Below are the minimum direct gap, ionisation energy and electron affinity of 7 films with (100) faces. They come from PBE+U calculations in SIESTA. Structural relaxation was done separately, with PBE.

```
crystal,crystal structure,film,minimum direct gap (eV),ionisation energy (eV),electron affinity (eV)
Mg2Ti3O8(100),C2/m,4.9 Å,3.283,5.23,1.99
ZrTiO4(100),Pmn2_1,7.9 Å,3.940,7.08,3.14
SrTiO3(100),I4/mcm,8.3 Å,2.748,5.79,3.04
Sr2HfTiO6(100),I4/m,11.3 Å,3.206,5.82,2.62
HfTiO4(100),I-4m2,7.8 Å,3.684,6.63,3.26
NaCuO2(100),C2/m,11.5 Å,0.973,5.79,5.11
MgTiO3(100),C2/m,6.3 Å,4.360,7.31,3.19
```

MgTiO3(100) has the largest minimum direct gap, 4.360 eV. NaCuO2(100) has the smallest minimum direct gap, 0.973 eV. Crystals with a higher ionisation energy tend to have a larger minimum direct gap.

Compare SrTiO3(100) with Mg2Ti3O8(100). The ionisation energy of SrTiO3(100) is higher, at 5.79 eV against 5.23 eV. But its minimum direct gap is smaller, at 2.748 eV against 3.283 eV. Compare Sr2HfTiO6(100) and NaCuO2(100). Their ionisation energies, 5.82 eV and 5.79 eV, are almost equal. Their minimum direct gaps, 3.206 eV and 0.973 eV, are clearly different.